### Effective electron mass, band gap and effective hole mass computed for a set of crystals of space group C2

The table lists effective electron mass, band gap and effective hole mass for 7 crystals of space group C2, calculated with SCAN in VASP 6.6.1. The crystal structures used here had been relaxed beforehand with r2SCAN.

| crystal | electron mass (mₑ) | band gap (eV) | hole mass (mₑ) |
|---|---|---|---|
| Si6GeSnO16 | 0.80 | 4.636 | 3.4 |
| Si3GeO8 | 0.57 | 5.476 | 2.4 |
| Zn2Ge2AsP3 | 0.23 | 1.292 | 0.2 |
| AlGaCu2Se2S2 | 0.17 | 1.268 | 0.5 |
| AlGaCu2Te2Se2 | 0.10 | 0.723 | 0.2 |
| Al3Ga3In2As8 | 0.07 | 0.749 | 0.1 |
| In7As2P5 | 0.04 | 0.615 | 0.1 |

There is a general tendency for a larger effective electron mass to go with a larger band gap. The tendency does not hold for Si6GeSnO16 and Si3GeO8. Although the effective electron mass of Si6GeSnO16 is larger (0.80 mₑ compared with 0.57 mₑ), its band gap of 4.636 eV is smaller than the 5.476 eV of Si3GeO8. In band gap, the table spans from In7As2P5, at 0.615 eV, up to Si3GeO8, at 5.476 eV. The mean band gap is 3.801 eV for the 3 crystals that contain germanium and 0.839 eV for all other entries.